**Crystals that contain palladium: density, formation energy and density of states near the Fermi level**

We calculated the density, formation energy and density of states near the Fermi level of 10 crystals that contain palladium. The method was AM05, and the program was VASP.

```
crystal,structure,density (g/cm³),formation energy (eV/atom),DOS within 0.2 eV of the Fermi level (states/eV per atom)
FeCo2Pd3,Pmm2,10.7,0.026,1.00
Ti3Pd3Si2Ge,P-62m,7.4,-0.844,0.54
Y3Zn2Pd,P4/mmm,6.5,-0.517,0.69
Pd2Si,P-62m,9.7,-0.785,0.20
In2Pd,P4/mmm,8.9,-0.363,0.38
CuPd3,Pmmm,11.5,-0.040,1.39
YPd2B2C,I4/mmm,7.5,-0.526,0.45
FeNi5PdRe,P4/mmm,11.6,0.032,1.38
AlPd7,Fm-3m,11.2,-0.328,1.32
NiPdGe,P4/nmm,9.9,-0.521,0.17
```

In this table, density and formation energy mostly rise together. A few crystals may depart from this. Compare Pd2Si with Y3Zn2Pd. The density is 9.7 g/cm³ for Pd2Si and 6.5 g/cm³ for Y3Zn2Pd. The formation energy, however, is -0.785 eV/atom for Pd2Si and -0.517 eV/atom for Y3Zn2Pd, so that of Pd2Si is lower. The density of FeNi5PdRe is the highest in this set, at 11.6 g/cm³. At the other end, Y3Zn2Pd has a density of 6.5 g/cm³.